### The minimum direct gap, electron affinity, surface energy and ionisation energy of films with (110) faces

For 15 films with (110) faces, the table shows the minimum direct gap, electron affinity, surface energy and ionisation energy. These were obtained from PBEsol calculations in ABINIT.

| crystal | crystal structure | film | minimum direct gap (eV) | electron affinity (eV) | surface energy (J/m²) | ionisation energy (eV) |
|---|---|---|---|---|---|---|
| CaCl2(110) | fluorite | 9.4 Å | 4.6 | 1.74 | 0.273 | 6.31 |
| NaBr(110) | rock salt | 4.2 Å | 3.9 | 2.25 | 0.251 | 6.20 |
| CsI(110) | rock salt | 5.4 Å | 3.8 | 1.56 | 0.133 | 5.40 |
| RbBr(110) | rock salt | 9.7 Å | 3.8 | 1.69 | 0.209 | 5.52 |
| ZrHfO4(110) | I4_1/a | 3.6 Å | 3.7 | 2.47 | 0.985 | 6.14 |
| NaI(110) | rock salt | 9.1 Å | 3.3 | 2.42 | 0.220 | 5.71 |
| LuVO4(110) | I4_1/amd | 4.9 Å | 3.0 | 4.66 | 0.824 | 7.68 |
| RbH(110) | rock salt | 16.8 Å | 2.5 | 0.86 | 0.274 | 3.16 |
| ZnTe(110) | zinc blende | 4.3 Å | 2.4 | 3.03 | 0.284 | 5.35 |
| CdSe(110) | zinc blende | 4.3 Å | 1.9 | 3.85 | 0.288 | 5.72 |
| GaP(110) | zinc blende | 13.5 Å | 1.6 | 4.46 | 0.888 | 5.30 |
| BP(110) | zinc blende | 6.4 Å | 1.5 | 5.23 | 2.183 | 5.76 |
| BaTiS4(110) | C2/c | 12.7 Å | 1.3 | 3.53 | 0.276 | 4.82 |
| AlP(110) | zinc blende | 5.8 Å | 0.5 | 5.28 | 1.067 | 5.59 |
| ScAuSn(110) | half-Heusler | 4.5 Å | 0.3 | 3.82 | 1.317 | 4.15 |

In most cases, a higher surface energy goes with a smaller minimum direct gap. The tendency fails for ZrHfO4(110) and BaTiS4(110). Of the two, ZrHfO4(110) has the higher surface energy, with 0.985 J/m² against 0.276 J/m². But the minimum direct gap of ZrHfO4(110) is larger: 3.7 eV against 1.3 eV.